Table of ionisation energy, band gap and electron affinity for films with (11-20) faces

This section reports ionisation energy, band gap and electron affinity of 17 films with (11-20) faces, computed with HSE06@PBE in GPAW. The crystal structures had been relaxed with PBEsol before these calculations.

```
crystal           crystal structure                    film  ionisation energy (eV)  band gap (eV)  electron affinity (eV)
K4HgP2(11-20)                  R-3m                   8.4 Å                     3.1          0.953                   2.195
SiGe(11-20)                    R-3m         7.9 Å, H-capped                     4.9          1.815                   3.112
CdPbSe2(11-20)                 R-3m                   6.2 Å                     5.0          0.802                   4.167
GeS(11-20)                      R3m                   7.5 Å                     5.2          1.405                   3.767
Cd4AsPCl2(11-20)                  –  9 Å, As at the surface                     5.6          1.592                   4.045
GaAlAs2(11-20)                 P3m1                  10.0 Å                     5.6          1.913                   3.735
Al3SbAs2(11-20)                P3m1                   4.1 Å                     5.8          2.400                   3.423
CdTe(11-20)                wurtzite                   4.6 Å                     6.0          2.972                   3.006
AlInP2(11-20)                  P3m1                   6.0 Å                     6.0          1.817                   4.201
MgZnTe2(11-20)                 P3m1                   8.8 Å                     6.1          3.068                   3.011
GaBN2(11-20)                    R3m                   8.6 Å                     6.1          3.373                   2.740
ZnCdSe2(11-20)                 P3m1                   6.2 Å                     6.5          2.836                   3.626
ZnSe(11-20)                wurtzite                   4.0 Å                     6.7          3.751                   2.955
MgSe(11-20)                wurtzite                   6.3 Å                     6.8          3.783                   2.990
ZnS(11-20)                   P6_3mc                   3.8 Å                     7.0          4.194                   2.845
BN(11-20)                  wurtzite                   5.1 Å                     7.5          5.434                   2.039
Cs2SnF6(11-20)                P-3m1                   6.3 Å                     9.5          7.705                   1.828
```

Crystals with a larger electron affinity tend to have a smaller band gap, though not in every case. ZnCdSe2(11-20) and K4HgP2(11-20) do not follow this tendency. ZnCdSe2(11-20) has the larger electron affinity (3.626 eV against 2.195 eV), but its band gap (2.836 eV) is larger than that of K4HgP2(11-20) (0.953 eV). The mean electron affinity is 3.786 eV over the 3 crystals that contain aluminium and 3.023 eV over all other entries.